Results for crystals of space group P4/nmm: lattice parameter a and band gap

All values below come from r2SCAN+D3(BJ) calculations in GPAW and give the lattice parameter a and band gap of 8 crystals of space group P4/nmm.

| crystal | a (Å) | band gap (eV) |
|---|---|---|
| ZrSiTe | 3.6621 | 0.0 |
| SrBiS2F | 4.0263 | 1.0 |
| LiBeAs | 3.7180 | 1.4 |
| PbO | 3.9702 | 1.5 |
| ZnSe | 4.0631 | 2.1 |
| CsLiS | 4.4476 | 2.9 |
| CsKS | 5.0644 | 3.0 |
| CsNaS | 4.7651 | 3.1 |

The largest lattice parameter a belongs to CsKS (5.0644 Å), the smallest to ZrSiTe (3.6621 Å). As a rule, where the band gap is larger, the lattice parameter a is larger too. Exceptions exist, among them LiBeAs and SrBiS2F. The band gap of LiBeAs is larger (1.4 eV versus 1.0 eV), while its lattice parameter a is smaller (3.7180 Å versus 4.0263 Å).